Computed formation energy, density of states near the Fermi level, Fermi velocity and mean nearest-neighbour distance across crystals that contain calcium

The calculations used PBE in VASP 6.6.1 and cover 6 crystals that contain calcium. For each, the table gives the formation energy, density of states near the Fermi level, Fermi velocity and mean nearest-neighbour distance.

<table>
<tr><th>crystal</th><th>structure</th><th>formation energy (eV/atom)</th><th>DOS within 0.2 eV of the Fermi level (states/eV per atom)</th><th>mean Fermi velocity (×10⁵ m/s)</th><th>mean nearest-neighbour distance (Å)</th></tr>
<tr><td>CaCuTeO</td><td>Pmmm</td><td>−0.7173</td><td>0.47</td><td>3.709</td><td>2.394</td></tr>
<tr><td>CaMg</td><td>R-3m</td><td>0.0560</td><td>1.03</td><td>4.769</td><td>3.495</td></tr>
<tr><td>Ca2ZnSn</td><td>Amm2</td><td>−0.4571</td><td>0.61</td><td>4.349</td><td>3.042</td></tr>
<tr><td>CaSi</td><td>zinc blende</td><td>0.7948</td><td>3.31</td><td>1.231</td><td>2.947</td></tr>
<tr><td>CaLiAlAg</td><td>F-43m</td><td>−0.1645</td><td>0.58</td><td>4.629</td><td>2.974</td></tr>
<tr><td>Ca2LiMg</td><td>Heusler</td><td>−0.0323</td><td>1.10</td><td>4.399</td><td>3.443</td></tr>
</table>

Across the table, the mean nearest-neighbour distance spans from 2.394 Å for CaCuTeO up to 3.495 Å for CaMg. The mean nearest-neighbour distance mostly increases with the Fermi velocity, so a higher Fermi velocity usually means a larger mean nearest-neighbour distance. The tendency does not hold for CaCuTeO and CaSi. Although CaCuTeO has a higher Fermi velocity, 3.709 ×10⁵ m/s compared with 1.231 ×10⁵ m/s, its mean nearest-neighbour distance of 2.394 Å is smaller than the 2.947 Å of CaSi.